Listed below are 11 crystals of three elements together with their formation energy, minimum optical phonon frequency and mean nearest-neighbour distance, as calculated with SevenNet-l3i5+D3(BJ) in SevenNet. Only the mean atomic mass is not a calculated quantity here. It is determined by the chemical formula.

| crystal | structure | formation energy (eV/atom) | mean atomic mass (u) | min. optical phonon at Γ (cm⁻¹) | mean nearest-neighbour distance (Å) |
|---|---|---|---|---|---|
| ZnSiN2 | R3m | -0.624 | 30.4 | 166.15 | 1.780 |
| GaNO4 | I-4 | -0.621 | 24.6 | 159.99 | 1.468 |
| LuScO3 | P3m1 | -3.620 | 53.6 | 143.97 | 2.153 |
| ScTaO4 | I-4m2 | -3.200 | 48.3 | 113.29 | 2.001 |
| BaTa2O6 | Pbam | -3.044 | 66.1 | 49.08 | 2.028 |
| ZnSn2O3 | Cmm2 | -1.233 | 58.5 | 48.86 | 2.094 |
| Al3In2P5 | R3m | -0.399 | 46.5 | 42.92 | 2.401 |
| La5AlO9 | R3 | -3.407 | 57.7 | 41.68 | 2.168 |
| GaInS2 | P6_3mc | -0.634 | 62.2 | 17.95 | 2.435 |
| In4Se3S | P3m1 | -0.512 | 91.0 | 17.86 | 2.625 |
| ZnB2I8 | P-3m1 | -0.308 | 100.2 | -42.84 | 2.296 |

Crystals with a higher minimum optical phonon frequency mostly show a smaller mean nearest-neighbour distance, even if a few do not follow this pattern. Compare LuScO3 with BaTa2O6. Although LuScO3 has the higher minimum optical phonon frequency (143.97 cm⁻¹ versus 49.08 cm⁻¹), its mean nearest-neighbour distance of 2.153 Å is larger than that of BaTa2O6, which is 2.028 Å. The pair of GaInS2 and ZnB2I8 also runs against the trend. The minimum optical phonon frequency of GaInS2 is higher, at 17.95 cm⁻¹ compared with -42.84 cm⁻¹ for ZnB2I8, but its mean nearest-neighbour distance of 2.435 Å is larger than the 2.296 Å found for ZnB2I8. The minimum optical phonon frequency spans a range from -42.84 cm⁻¹ for ZnB2I8 to 166.15 cm⁻¹ for ZnSiN2. For the 3 crystals that contain indium, the minimum optical phonon frequency averages 26.24 cm⁻¹. The other crystals in the table average 85.02 cm⁻¹.

In phonon tables of this kind, a negative frequency should be read as an imaginary one, which tells us that the structure is not stable in this form.